Below you will find band gap, ionisation energy and mean nearest-neighbour distance of 11 films with (010) faces. The numbers come from PBEsol calculations run in VASP.

```
crystal          crystal structure    film  band gap (eV)  ionisation energy (eV)  mean nearest-neighbour distance (Å)
KCSN(010)                     Pbcm  13.1 Å           4.07                    5.96                                1.713
TiO2(010)                     Pbcn   5.5 Å           2.76                    7.40                                1.831
Ga2In2As3P(010)                 Cm  10.3 Å           0.77                    4.97                                2.454
NaSc2AgO4(010)                C2/m   6.4 Å           2.75                    4.79                                2.027
PtI2(010)                   P2_1/c  12.8 Å           0.45                    5.50                                2.578
GaBSO2(010)                   Ima2   9.0 Å           1.11                    6.30                                1.650
MgZn3O4(010)                    Cm   8.1 Å           1.68                    5.90                                1.921
Sc4AlN5(010)                  Immm   8.9 Å           0.25                    3.70                                2.139
Al2GaAs3(010)                 Imm2   6.0 Å           0.22                    5.18                                2.450
AlGaInSb3(010)                  Cm  19.9 Å           0.53                    4.59                                2.676
ZrO2(010)                     Pnma   6.0 Å           4.84                    7.41                                1.956
```

In most cases a higher ionisation energy goes along with a larger band gap. Compare PtI2(010) with NaSc2AgO4(010): PtI2(010) has the higher ionisation energy, 5.50 eV against 4.79 eV, and still its band gap is smaller, 0.45 eV against 2.75 eV. Another exception is Al2GaAs3(010) compared with AlGaInSb3(010). Al2GaAs3(010) has the higher ionisation energy (5.18 eV against 4.59 eV), yet its band gap of 0.22 eV is smaller than the 0.53 eV of AlGaInSb3(010). Crystals that contain aluminium (3 of them) average 0.33 eV in band gap, compared with 2.30 eV for the remainder.